## A table of crystals that contain vanadium with their degree of spin polarisation near the Fermi level, mean nearest-neighbour distance, maximum atomic spin moment and density of states near the Fermi level

Let us work through a set of 13 crystals that contain vanadium. Their degree of spin polarisation near the Fermi level, mean nearest-neighbour distance, maximum atomic spin moment and density of states near the Fermi level were calculated with GPAW at the PBE+D3(BJ) level and are listed below.

| crystal | degree of spin polarisation (%) | mean nearest-neighbour distance (Å) | max. spin moment of an atom (μB) | DOS within 0.2 eV of the Fermi level (states/eV per atom) |
|---|---|---|---|---|
| VBiAs2Cl2 (P-6m2) | 55.83 | 2.79 | 0.749 | 0.774 |
| ZrVTe2Se2 (Pm) | 55.90 | 2.62 | 1.288 | 0.517 |
| VTeSe (P-6m2) | 29.73 | 2.58 | 0.757 | 0.651 |
| VWTe2Se2 (P3m1) | 36.48 | 2.57 | 0.763 | 0.269 |
| NbVSe4 (P-6m2) | 17.54 | 2.54 | 0.897 | 0.581 |
| ZrV2Se5S (P3m1) | 44.60 | 2.52 | 1.064 | 0.430 |
| VPtSe4 (P2/m) | 60.31 | 2.51 | 1.294 | 0.499 |
| VBiAs2Cl2 (Pm) | 22.91 | 2.49 | 1.669 | 0.523 |
| VAlSe4 (P2/m) | 39.36 | 2.49 | 0.536 | 0.455 |
| VTeS (P-3m1) | 17.27 | 2.45 | 0.588 | 0.561 |
| VMoTeS3 (P3m1) | 48.48 | 2.43 | 0.602 | 0.416 |
| VMo2Se3S3 (P3m1) | 40.61 | 2.42 | 0.673 | 0.201 |
| VAlSe2S2 (Pm) | 35.89 | 2.38 | 0.328 | 0.405 |

The degree of spin polarisation near the Fermi level ranges from 17.27 % for VTeS up to 60.31 % for VPtSe4. The mean nearest-neighbour distance and the degree of spin polarisation near the Fermi level do not seem to follow each other here in any clear way.